The surface energy and band gap of films with (11-20) faces

The table below holds the surface energy and band gap of 14 films with (11-20) faces, obtained from r2SCAN calculations performed in GPAW 26.7.0.

| crystal | crystal structure | film | surface energy (J/m²) | band gap (eV) |
|---|---|---|---|---|
| InAs(11-20) | wurtzite | 8.6 Å | 0.503 | 1.4 |
| WN(11-20) | WC type | 10.0 Å | 1.835 | 0.0 |
| NaBiF4(11-20) | R-3m | 4.0 Å | 0.262 | 5.0 |
| Sn3Te2Se(11-20) | P-3m1 | 4.4 Å | 0.163 | 1.2 |
| AlP(11-20) | NiAs type | 10.7 Å | 0.937 | 0.0 |
| HfSiC2(11-20) | R3m | 8.3 Å | 1.618 | 1.0 |
| AlGa2As3(11-20) | P3m1 | 8.0 Å | 0.755 | 1.4 |
| Al3CuPt(11-20) | P3m1 | 6.3 Å | 1.344 | 0.0 |
| HfTaC2(11-20) | R-3m | 4.8 Å | 3.841 | 0.0 |
| AlCu(11-20) | WC type | 4.1 Å | 1.374 | 0.0 |
| SrGe2(11-20) | CdI2 type | 6.2 Å | 0.672 | 0.0 |
| Zr2CN(11-20) | R-3m | 9.8 Å | 3.188 | 0.0 |
| MoN(11-20) | WC type | 4.3 Å | 2.208 | 0.0 |
| NaCrSe2(11-20) | R-3m | 7.3 Å | 0.752 | 0.4 |

Crystals with a larger band gap tend to have a lower surface energy. Compared with SrGe2(11-20), HfSiC2(11-20) has a larger band gap, 1.0 eV against 0.0 eV, and nevertheless a higher surface energy, 1.618 J/m² against 0.672 J/m². The 3 crystals that contain carbon have a mean surface energy of 2.882 J/m², the others one of 0.982 J/m². At the extremes of surface energy lie HfTaC2(11-20), with 3.841 J/m², and Sn3Te2Se(11-20), with 0.163 J/m².